## Results for crystals that contain gallium: volume per atom, density and effective electron mass

The table below lists the volume per atom, density and effective electron mass of 7 crystals that contain gallium, as they were calculated with r2SCAN in VASP.

| crystal | volume per atom (Å³) | density (g/cm³) | electron mass (mₑ) |
|---|---|---|---|
| AlGaInN3 (I4mm) | 10.9 | 6.437 | 0.50 |
| Ga2AsP (R3m) | 21.5 | 4.743 | 0.13 |
| GaAlN2 (Pmn2_1) | 10.9 | 4.746 | 0.25 |
| Al3GaIn2N6 (P31m) | 12.2 | 5.261 | 0.20 |
| Ga2AsP (Cm) | 21.4 | 4.750 | 0.11 |
| GaInCu2O4 (P2/m) | 12.3 | 6.325 | 0.48 |
| LaYGa2O6 (R32) | 11.4 | 6.719 | 0.51 |

The highest density in the table was that of LaYGa2O6, 6.719 g/cm³, and the lowest was that of Ga2AsP (R3m), 4.743 g/cm³. Crystals with a higher density tended to have a larger effective electron mass as well. One exception was Al3GaIn2N6: its density was higher than that of GaAlN2 (5.261 g/cm³ against 4.746 g/cm³), yet its effective electron mass, 0.20 mₑ, was smaller than the 0.25 mₑ of GaAlN2. Averaged over the 3 crystals that contain indium, the density came to 6.008 g/cm³, against 5.240 g/cm³ for the remaining crystals.

Such calculations left open whether all these crystals could be made. Some of them had never existed except on paper.